# Debye temperature, longitudinal speed of sound and minimum optical phonon frequency of selected crystals that contain arsenic

Calculation setup: PBEsol, code VASP. The table gives Debye temperature, longitudinal speed of sound and minimum optical phonon frequency for 11 crystals that contain arsenic.

```
crystal     structure  elastic Debye temperature (K)  longitudinal speed of sound (km/s)  min. optical phonon at Γ (cm⁻¹)
B3AsP2           Imm2                            888                                 9.7                              217
Nb2AsP           Imm2                            498                                 6.7                              160
FePdAs2Se2       P2_1                            425                                 5.6                              115
BeAl2SiAs4      I-42m                            415                                 6.0                              101
Al4As3P          Pmm2                            410                                 6.2                               84
TaNbAs2          Imm2                            394                                 5.5                              133
Ga2InB2As5      I-4m2                            372                                 5.3                               47
PtAs2            Pa-3                            371                                 5.1                              101
Al2BSb2As       I-4m2                            344                                 5.2                               65
Al4Sb3As        P-43m                            300                                 4.9                               64
In6Sb3As2P       P3m1                            219                                 3.8                               25
```

In most cases, the crystal with the higher minimum optical phonon frequency also has the higher Debye temperature. TaNbAs2 goes against this: its minimum optical phonon frequency is higher than that of BeAl2SiAs4 (133 cm⁻¹ against 101 cm⁻¹), yet its Debye temperature is lower (394 K against 415 K). For the 3 entries that contain antimony, the average minimum optical phonon frequency comes to 51 cm⁻¹, and for the remainder to 120 cm⁻¹. The minimum optical phonon frequency of B3AsP2 is the highest in the set (217 cm⁻¹), and that of In6Sb3As2P is the lowest (25 cm⁻¹).